### Density and volume per atom of crystals of space group C2/m that contain oxygen

The table below collects the density and volume per atom for 19 crystals of space group C2/m that contain oxygen, computed with PET-OMAD-S in UPET 0.3.1. The mean atomic mass column isn't a calculated result, since it simply follows from the formula.

```
crystal       density (g/cm³)  volume per atom (Å³)  mean atomic mass (u)
La4SeSO4                  6.1                19.953                 73.07
In4PIO4                   6.0                18.855                 68.11
ZrHfMo4O16                4.2                16.449                 41.34
Ba2LaNbO6                 6.2                16.082                 60.25
Al8TeSe3O8                3.8                15.403                 35.42
CaV2O6                    3.0                14.815                 26.44
Sr4ScNbO8                 5.1                14.450                 44.02
V2CdO6                    4.0                14.193                 34.48
Ba2Hg3Pd7O14              8.5                13.822                 70.98
Na2CaSnO4                 4.4                12.752                 33.60
HfTiO4                    6.4                12.538                 48.39
Al2Ga2SnO8                5.1                11.007                 33.85
MgGeO3                    4.4                10.896                 28.99
Co3PdPt2O6               10.6                10.062                 64.11
LiGaCo2O4                 5.5                 9.690                 32.32
Mg2Zn3O5                  5.6                 9.576                 32.47
Mg2ZnO3                   4.7                 9.489                 27.00
ZrSi2GeO8                 5.1                 9.406                 29.00
LiO                       2.2                 8.816                 11.47
```

Nothing in the table has a volume per atom above that of La4SeSO4, 19.953 Å³, or below that of LiO, 8.816 Å³. As a rough rule in this table, a larger volume per atom goes along with a higher mean atomic mass, with some exceptions. One exception is CaV2O6 against Co3PdPt2O6: CaV2O6 has the larger volume per atom (14.815 Å³ against 10.062 Å³), yet its mean atomic mass is lower, 26.44 u against 64.11 u. Next, ZrHfMo4O16 and Ba2Hg3Pd7O14 give us one more exception. Even though ZrHfMo4O16 has the larger volume per atom (16.449 Å³, compared with 13.822 Å³ for Ba2Hg3Pd7O14), the mean atomic mass of ZrHfMo4O16 is lower, at 41.34 u against 70.98 u. On average, the 3 crystals that contain magnesium come to a volume per atom of 9.987 Å³, while the remaining crystals average 13.643 Å³.